# Crystals that contain gold, elastic constant C44 and minimum optical phonon frequency

The table holds the elastic constant C44 and minimum optical phonon frequency of 13 crystals that contain gold. All values are my own calculations with PET-OMat-S, run in UPET.

<table>
<tr><th>crystal</th><th>C44 (GPa)</th><th>min. optical phonon at Γ (cm⁻¹)</th></tr>
<tr><td>K5AuSb2 (R-3m)</td><td>4</td><td>36</td></tr>
<tr><td>Na6InAuS4 (R-3)</td><td>6</td><td>-68</td></tr>
<tr><td>CsRbAu2 (P4/mmm)</td><td>7</td><td>33</td></tr>
<tr><td>Zn2AuPtGe2 (R3m)</td><td>10</td><td>33</td></tr>
<tr><td>In3Ag5Au4 (P3m1)</td><td>13</td><td>22</td></tr>
<tr><td>Al4CuAu (I422)</td><td>14</td><td>70</td></tr>
<tr><td>CuAgAuSn (F-43m)</td><td>18</td><td>78</td></tr>
<tr><td>Al5Au4Sn3 (P-42m)</td><td>21</td><td>55</td></tr>
<tr><td>NiAuSb2 (P-3m1)</td><td>25</td><td>64</td></tr>
<tr><td>Al2In2CoAu (R-3m)</td><td>38</td><td>78</td></tr>
<tr><td>Ni3Au5 (P4mm)</td><td>50</td><td>37</td></tr>
<tr><td>LaCoAuGe2 (I-4m2)</td><td>57</td><td>65</td></tr>
<tr><td>ZnNiCuAu (F-43m)</td><td>67</td><td>123</td></tr>
</table>

The highest elastic constant C44 here belongs to ZnNiCuAu, at 67 GPa. At the other end is K5AuSb2, with 4 GPa. Crystals with a higher elastic constant C44 mostly have a higher minimum optical phonon frequency as well, though not without exceptions. Ni3Au5 does not fit this: its elastic constant C44 is higher than that of Al4CuAu (50 GPa against 14 GPa), yet its minimum optical phonon frequency is lower (37 cm⁻¹ against 70 cm⁻¹). A negative value in this table of phonon frequencies stands for an imaginary frequency. I take that to mean the structure is not stable in this form.